## Mean nearest-neighbour distance, density of states near the Fermi level and formation energy of crystals of two elements: calculated values

The table below gives the mean nearest-neighbour distance, density of states near the Fermi level and formation energy of 8 crystals of two elements, calculated with PBEsol+SOC in VASP. The mean atomic mass follows from the formula alone and was not calculated.

| crystal | mean nearest-neighbour distance (Å) | mean atomic mass (u) | DOS within 0.2 eV of the Fermi level (states/eV per atom) | formation energy (eV/atom) |
|---|---|---|---|---|
| BeAu (P2_13) | 2.47 | 103 | 0.225 | -0.226 |
| BeAu (CsCl type) | 2.53 | 103 | 0.237 | -0.189 |
| BeAu (R-3m) | 2.50 | 103 | 0.324 | 0.022 |
| TaPt (P4/mmm) | 2.79 | 188 | 0.565 | -0.645 |
| TaAu (P4/mmm) | 2.86 | 189 | 0.707 | -0.101 |
| TaRh (P4/mmm) | 2.77 | 142 | 0.745 | -0.469 |
| TaIr (P4/mmm) | 2.79 | 187 | 0.759 | -0.587 |
| VW (CsCl type) | 2.64 | 117 | 0.785 | -0.065 |

Crystals with a higher mean atomic mass tend, on the whole, to have a larger mean nearest-neighbour distance as well. Of the crystals in the table, TaAu has the largest mean nearest-neighbour distance, at 2.86 Å, and BeAu (P2_13) has the smallest mean nearest-neighbour distance, at 2.47 Å.